Crystals of space group C222: formation energy and volume per atom

Here we report the formation energy and volume per atom for 8 crystals of space group C222, all calculated with PBEsol using GPAW.

```
crystal      formation energy (eV/atom)  volume per atom (Å³)
Ti3VO8                            -2.89                  11.2
Ta3Si2Ge4                         -0.40                  15.4
Sr3CaSi8                          -0.42                  21.7
Si4Ge6SnPb                         0.11                  23.9
GaInSb2                            0.01                  24.6
InGe2Sb3Se8                       -0.20                  25.0
AgAuBi8                            0.04                  29.0
Sn2Se6C                            0.30                  32.8
```

Ti3VO8 shows the lowest formation energy (-2.89 eV/atom), while Sn2Se6C shows the highest (0.30 eV/atom). In most cases, a crystal whose formation energy is higher also has a larger volume per atom. Si4Ge6SnPb breaks the pattern relative to InGe2Sb3Se8. Its formation energy is higher (0.11 eV/atom against -0.20 eV/atom), while its volume per atom is smaller (23.9 Å³ against 25.0 Å³).